### Films with (10-10) faces: density of states near the Fermi level, surface energy, net spin moment per atom and work function

The density of states near the Fermi level, surface energy, net spin moment per atom and work function shown here were obtained from PBE calculations in Quantum ESPRESSO for 11 films with (10-10) faces.

| crystal | crystal structure | film | DOS within 0.2 eV of the Fermi level (states/eV per atom) | surface energy (J/m²) | net moment per atom (μB) | work function (eV) |
|---|---|---|---|---|---|---|
| Hf2CrN3(10-10) | P-3m1 | 8.2 Å | 0.36 | 2.4 | 0.24 | 3.776 |
| Co(10-10) | hcp | 13.0 Å | 0.94 | 2.3 | 1.66 | 4.714 |
| FeBC(10-10) | P6_3mc | 9.4 Å | 0.46 | 1.9 | 0.89 | 4.188 |
| FeGe(10-10) | P6/mmm | 10.0 Å | 0.65 | 1.4 | 0.85 | 4.355 |
| Fe2Si(10-10) | P-3m1 | 6.8 Å | 0.78 | 2.2 | 1.17 | 4.605 |
| FePd(10-10) | R-3m | 5.5 Å | 0.93 | 1.6 | 1.67 | 4.442 |
| MnTe(10-10) | NiAs type | 11.0 Å | 0.63 | 0.4 | 2.08 | 4.684 |
| FeNi(10-10) | R-3m | 5.8 Å | 1.15 | 2.2 | 1.78 | 4.548 |
| Co2Pd(10-10) | P6_3/mmc | 10.9 Å | 1.27 | 1.9 | 1.40 | 4.403 |
| MnCrSe2(10-10) | P-3m1 | 6.6 Å | 0.59 | 0.5 | 1.99 | 4.624 |
| CrSb(10-10) | NiAs type | 3.5 Å | 1.03 | 0.9 | 1.57 | 4.781 |

MnTe(10-10) had the largest net spin moment per atom of all the crystals, 2.08 μB, whereas the net spin moment per atom of Hf2CrN3(10-10) was the smallest, 0.24 μB. Crystals with a larger work function tended to have a larger net spin moment per atom as well. This did not hold for CrSb(10-10) and FeNi(10-10). The work function of CrSb(10-10) was larger, 4.781 eV against 4.548 eV, yet its net spin moment per atom was smaller, 1.57 μB against 1.78 μB. Co(10-10) and MnCrSe2(10-10) likewise went against the tendency. In our results Co(10-10) showed the larger work function (4.714 eV versus 4.624 eV) together with a smaller net spin moment per atom (1.66 μB versus 1.99 μB). Fe2Si(10-10) and MnCrSe2(10-10) had almost the same work function (4.605 eV and 4.624 eV), but their net spin moment per atom differed clearly, at 1.17 μB and 1.99 μB.